Calculations with SevenNet-0 in SevenNet give the mean nearest-neighbour distance and surface energy for each of the 10 films that contain sulfur in the table.

```
crystal             crystal structure    film  mean nearest-neighbour distance (Å)  surface energy (J/m²)
Sr2FeCuSO3(100)                P4/nmm   9.6 Å                                 2.17                   0.71
Si2P2S(010)                    Cmc2_1  12.5 Å                                 2.18                   0.51
NiS(10-10)                  NiAs type   6.0 Å                                 2.28                   0.14
MgS(10-10)                     P6_3mc   3.5 Å                                 2.37                   0.43
Zn2CdS3(110)                   Cmc2_1  17.5 Å                                 2.37                   0.39
ZrS(110)                       P4/nmm   5.1 Å                                 2.53                   0.38
MgPbSeS(11-20)                  P-6m2   3.9 Å                                 2.63                   0.12
BaAg2S2(11-20)                  P-3m1   6.6 Å                                 2.67                   0.39
SnPb2SeS2(11-20)                 P3m1   4.3 Å                                 2.70                   0.12
Sn2Pb3Se3S2(11-20)               R-3m   8.6 Å                                 2.76                   0.16
```

Among the crystals, 3 contain lead. Their mean surface energy is 0.13 J/m², while the other crystals have a mean of 0.42 J/m². As a tendency, a larger mean nearest-neighbour distance goes with a lower surface energy. A few crystals may depart from it. An exception can be seen in BaAg2S2(11-20) and NiS(10-10). With a mean nearest-neighbour distance of 2.67 Å against 2.28 Å, BaAg2S2(11-20) has the larger mean nearest-neighbour distance, and still its surface energy is higher: 0.39 J/m² against 0.14 J/m² for NiS(10-10).